## The calculated electron affinity, ionisation energy and minimum direct gap of a set of films that contain oxygen

The table below lists the electron affinity, ionisation energy and minimum direct gap of 10 films that contain oxygen, all calculated with LDA in GPAW. The structures used here come from an earlier relaxation with r2SCAN, a different method from the one used for the values.

```
crystal       crystal structure    film  electron affinity (eV)  ionisation energy (eV)  minimum direct gap (eV)
HfO2(001)                rutile   8.0 Å                     2.4                     5.5                    3.189
BSbO4(100)                  I-4   9.6 Å                     4.3                     6.8                    2.535
BaTeO3(001)              P2_1/m  20.3 Å                     2.6                     5.4                    2.796
SnO2(001)                 Fd-3m   6.7 Å                     5.3                     6.5                    1.157
GeO2(100)                rutile   6.6 Å                     6.4                     8.7                    2.379
CsClO4(001)               F-43m   8.1 Å                     1.8                     7.3                    5.539
Na3BiO4(010)               P2/c  13.4 Å                     4.0                     5.1                    1.044
SiO2(001)                  C2/c  13.7 Å                     5.0                     7.1                    2.080
ZnO(110)            zinc blende   8.0 Å                     5.0                     6.2                    1.200
MgHf2O5(010)               Cmcm  10.3 Å                     4.0                     7.4                    3.391
```

On the whole, crystals with a larger electron affinity have a smaller minimum direct gap, though the rule is not strict. The trend is not without exceptions. The electron affinity of GeO2(100) is larger than that of Na3BiO4(010), 6.4 eV compared with 4.0 eV, but the minimum direct gap of GeO2(100) is larger: 2.379 eV against 1.044 eV.